For 9 crystals that contain sulfur, the table gives the volume per atom and formation energy as calculated with PBE in GPAW. Unlike the other columns, the mean atomic mass comes directly from the formula rather than from the calculations.

```
crystal	volume per atom (Å³)	formation energy (eV/atom)	mean atomic mass (u)
ZnCd2SeS2 (P3m1)	25.08	-0.65	72.22
Ag2SnAs2S6 (P-3)	24.35	-0.16	61.51
Hf3SnS8 (P-4m2)	21.19	-1.03	75.89
HfTiSn2S8 (C2/m)	23.26	-0.85	60.02
MgCu2S2 (P-4m2)	17.71	-0.57	43.10
Na2Sb2TeS3 (Cm)	26.23	-0.59	64.16
NaAgH2S2 (Pccm)	20.61	-0.38	32.83
Hg3Pb3Se4S2 (P4mm)	26.42	-0.28	133.61
Cd6Te2SeS3 (P3m1)	29.65	-0.55	92.07
```

The highest formation energy belongs to Ag2SnAs2S6, with -0.16 eV/atom. At the other end, the formation energy of Hf3SnS8 is lowest, with -1.03 eV/atom. Knowing the formation energy of a crystal here says little about its volume per atom. The densities here are likely slightly too low, since PBE usually gives volumes slightly above the measured ones.